# Crystals that contain cobalt compared by volume per atom and density

For 11 crystals that contain cobalt, the table gives volume per atom and density. The values come from SevenNet-0 calculations that I run in SevenNet 0.13.0. No calculation goes into the mean atomic mass. The formula fixes it.

| crystal | structure | mean atomic mass (u) | volume per atom (Å³) | density (g/cm³) |
|---|---|---|---|---|
| VCo2NiSi2 | Pmc2_1 | 47.28 | 11.7 | 6.737 |
| AlCo2Ni | I4/mmm | 50.89 | 11.4 | 7.439 |
| Zr2Co21B6 | Fm-3m | 51.20 | 10.2 | 8.319 |
| ZnFeCo2 | Heusler | 59.77 | 11.7 | 8.459 |
| CoNiCu | I4mm | 60.39 | 11.3 | 8.841 |
| NbCo3 | Cu3Au type | 67.43 | 12.2 | 9.213 |
| Ti2CoPtSi2 | P2_1/m | 67.65 | 14.0 | 8.022 |
| TiCrCo2Sb2 | R3m | 76.87 | 17.1 | 7.486 |
| Zr6Ga2Co | P-62m | 82.86 | 20.1 | 6.856 |
| Al5CoCuPt2Ir | Pm | 83.98 | 13.7 | 10.185 |
| TiMnCo4Pb2 | P4/nmm | 94.12 | 14.6 | 10.741 |

Zr2Co21B6 has the smallest volume per atom, 10.2 Å³, and Zr6Ga2Co the largest, 20.1 Å³. I see a tendency for the volume per atom to be larger in crystals whose mean atomic mass is higher. CoNiCu and VCo2NiSi2 go against this: CoNiCu has the higher mean atomic mass (60.39 u against 47.28 u), yet its volume per atom is smaller, 11.3 Å³ against 11.7 Å³. The mean atomic mass hardly separates Zr6Ga2Co (82.86 u) from Al5CoCuPt2Ir (83.98 u), while the volume per atom does: 20.1 Å³ for Zr6Ga2Co, 13.7 Å³ for Al5CoCuPt2Ir.